### Results for crystals with the fcc structure: lattice parameter a and bulk modulus

I have now computed lattice parameter a and bulk modulus for 13 crystals with the fcc structure with SevenNet-0, running SevenNet, and the results are collected in the following table.

| crystal | a (Å) | bulk modulus (GPa) |
|---|---|---|
| Ru | 3.821 | 272.97 |
| Ag | 4.167 | 91.01 |
| Co | 3.522 | 122.47 |
| Rh | 3.849 | 252.83 |
| Al | 4.038 | 80.69 |
| Pd | 3.955 | 164.13 |
| Pt | 3.979 | 251.20 |
| Cu | 3.613 | 143.01 |
| Fe | 3.494 | 36.15 |
| Ir | 3.878 | 316.81 |
| Zr | 4.545 | 90.25 |
| Au | 4.171 | 134.76 |
| Ni | 3.505 | 225.27 |

Ir comes out with the highest bulk modulus in the table, 316.81 GPa, while the lowest bulk modulus, 36.15 GPa, belongs to Fe. The values of lattice parameter a do not follow the bulk modulus in any obvious way.